### Computed outward shift of the neighbours, defect formation energy and maximum shift of a host atom of point defects in crystals that contain oxygen

The table lists outward shift of the neighbours, defect formation energy and maximum shift of a host atom for 17 point defects in crystals that contain oxygen, calculated at the PBE level with the unnamed code.

| crystal | crystal structure | defect | mean outward shift of neighbours (Å) | defect formation energy (eV) | max. shift of a host atom (Å) |
|---|---|---|---|---|---|
| BaSrHfTiO6 | F-43m | Hf vacancy, cell of 39 atoms | 0.09 | 15.1 | 0.33 |
| Ba2ZrSnO6 | Fm-3m | Sn vacancy, cell of 39 atoms | 0.10 | 10.5 | 0.12 |
| ScAgO2 | P6_3/mmc | Ag-on-Sc antisite, cell of 32 atoms | 0.10 | 9.6 | 0.10 |
| La2CuO4 | Cmce | La vacancy, cell of 27 atoms | 0.27 | 8.5 | 0.61 |
| ZrHf3O8 | I-42m | O vacancy (next to 1 Hf and 1 Zr), cell of 23 atoms | -0.08 | 5.9 | 0.29 |
| ZnCdO2 | Cm | Zn vacancy, +3% biaxial strain in the (10-10) plane, cell of 35 atoms | 0.45 | 5.1 | 0.49 |
| NbVO4 | Pmma | O vacancy (next to 1 Nb and 2 V), cell of 23 atoms | 0.01 | 4.8 | 0.15 |
| ZrTiPb2O6 | P4mm | Pb vacancy, cell of 29 atoms | -0.01 | 4.0 | 0.65 |
| SnSiO4 | Cmmm | Sn-on-Si antisite, cell of 24 atoms | 0.18 | 3.2 | 0.22 |
| KBa3Ru2O9 | P6_3/mmc | O vacancy (6-fold site), cell of 29 atoms | -0.05 | 2.5 | 0.37 |
| Ag5SnPbO6 | P312 | O vacancy, cell of 25 atoms | -0.07 | 1.6 | 0.45 |
| Al2O3 | C2/m | O vacancy (site 2 of 3), cell of 29 atoms | -0.07 | 1.1 | 0.15 |
| SrCdAg4O4 | C2 | Ag vacancy (site 1 of 2), cell of 29 atoms | 0.29 | 1.1 | 0.71 |
| Mg2ZnCdO4 | Cm | Cd-on-Zn antisite (site 2 of 2), cell of 32 atoms | 0.09 | 0.8 | 0.10 |
| LaCuO2 | R-3m | La-on-Cu antisite, cell of 32 atoms | 0.33 | 0.1 | 0.33 |
| TaWO4 | P-42_1m | W vacancy, cell of 23 atoms | 0.19 | -0.3 | 0.28 |
| IrWO4 | I4_1md | Ir vacancy, cell of 23 atoms | 0.12 | -2.3 | 0.20 |

The table gives no sign of a systematic relation between maximum shift of a host atom and outward shift of the neighbours. Averaged over the 3 crystals that contain cadmium, the outward shift of the neighbours is 0.28 Å, compared with 0.08 Å for the rest. The outward shift of the neighbours ranges from -0.08 Å for the O vacancy in ZrHf3O8 to 0.45 Å for the Zn vacancy in ZnCdO2.